Point defects in crystals that contain selenium: maximum gap near the Fermi level, outward shift of the neighbours, defect formation energy and maximum shift of a host atom

Below are 12 point defects in crystals that contain selenium with their maximum gap near the Fermi level, outward shift of the neighbours, defect formation energy and maximum shift of a host atom, all computed with r2SCAN+D4 using the unnamed plane-wave code.

```json
[
  {"crystal": "GaIn3TeSe3", "crystal structure": "P3m1", "defect": "In-on-Ga antisite, cell of 32 atoms", "max. gap near the Fermi level (eV)": 0.9, "mean outward shift of neighbours (Å)": 0.13, "defect formation energy (eV)": 0.053, "max. shift of a host atom (Å)": 0.2},
  {"crystal": "Cd2SeS", "crystal structure": "I-42d", "defect": "Se-on-S antisite, cell of 40 atoms", "max. gap near the Fermi level (eV)": 1.3, "mean outward shift of neighbours (Å)": 0.09, "defect formation energy (eV)": 0.238, "max. shift of a host atom (Å)": 0.1},
  {"crystal": "Zn3Hg2SeS4", "crystal structure": "R3m", "defect": "Se-on-S antisite (next to 1 Hg and 3 Zn), cell of 30 atoms", "max. gap near the Fermi level (eV)": 0.7, "mean outward shift of neighbours (Å)": 0.09, "defect formation energy (eV)": 0.209, "max. shift of a host atom (Å)": 0.1},
  {"crystal": "Zn4SeS3", "crystal structure": "P-43m", "defect": "Se-on-S antisite, cell of 32 atoms", "max. gap near the Fermi level (eV)": 2.4, "mean outward shift of neighbours (Å)": 0.09, "defect formation energy (eV)": 0.429, "max. shift of a host atom (Å)": 0.1},
  {"crystal": "Ga8Se5S3", "crystal structure": "P3m1", "defect": "Se-on-S antisite (site 1 of 3), cell of 48 atoms", "max. gap near the Fermi level (eV)": 1.6, "mean outward shift of neighbours (Å)": 0.06, "defect formation energy (eV)": 0.231, "max. shift of a host atom (Å)": 0.1},
  {"crystal": "In4TeSe2S", "crystal structure": "P3m1", "defect": "Se-on-S antisite (site 1 of 2), cell of 48 atoms", "max. gap near the Fermi level (eV)": 0.6, "mean outward shift of neighbours (Å)": 0.06, "defect formation energy (eV)": 0.086, "max. shift of a host atom (Å)": 0.1},
  {"crystal": "InCuSe2", "crystal structure": "P-4m2", "defect": "Se vacancy, cell of 31 atoms", "max. gap near the Fermi level (eV)": 0.5, "mean outward shift of neighbours (Å)": 0.04, "defect formation energy (eV)": 2.327, "max. shift of a host atom (Å)": 0.6},
  {"crystal": "Zn3CdTe2SeS", "crystal structure": "Cm", "defect": "Se-on-Te antisite, cell of 32 atoms", "max. gap near the Fermi level (eV)": 1.2, "mean outward shift of neighbours (Å)": -0.13, "defect formation energy (eV)": -0.591, "max. shift of a host atom (Å)": 0.1},
  {"crystal": "Bi2SeO5", "crystal structure": "Aem2", "defect": "O vacancy (site 4 of 6), cell of 31 atoms", "max. gap near the Fermi level (eV)": 2.0, "mean outward shift of neighbours (Å)": -0.17, "defect formation energy (eV)": 2.634, "max. shift of a host atom (Å)": 0.5},
  {"crystal": "In4Te2SeS", "crystal structure": "P3m1", "defect": "S vacancy, cell of 31 atoms", "max. gap near the Fermi level (eV)": 0.4, "mean outward shift of neighbours (Å)": -0.18, "defect formation energy (eV)": 3.071, "max. shift of a host atom (Å)": 0.2},
  {"crystal": "ZnCd5Se3S3", "crystal structure": "P3m1", "defect": "S vacancy (site 1 of 3), cell of 47 atoms", "max. gap near the Fermi level (eV)": 1.4, "mean outward shift of neighbours (Å)": -0.24, "defect formation energy (eV)": 3.120, "max. shift of a host atom (Å)": 0.8},
  {"crystal": "MgCdSe2", "crystal structure": "R3m", "defect": "Se vacancy (next to 3 Cd and 1 Mg), cell of 27 atoms", "max. gap near the Fermi level (eV)": 2.1, "mean outward shift of neighbours (Å)": -0.34, "defect formation energy (eV)": 3.118, "max. shift of a host atom (Å)": 0.6}
]
```

Crystals with a higher defect formation energy tend to have a smaller outward shift of the neighbours. An exception: the Se-on-S antisite in Cd2SeS has a higher defect formation energy than the Se-on-Te antisite in Zn3CdTe2SeS (0.238 eV against -0.591 eV), yet its outward shift of the neighbours is larger (0.09 Å against -0.13 Å). Compared with the Se-on-S antisite in In4TeSe2S, the Se-on-S antisite in Zn4SeS3 too combines a higher defect formation energy (0.429 eV against 0.086 eV) with a larger outward shift of the neighbours (0.09 Å against 0.06 Å). Mean outward shift of the neighbours: -0.15 Å for the 4 crystals that contain cadmium, 0.01 Å for the remaining ones.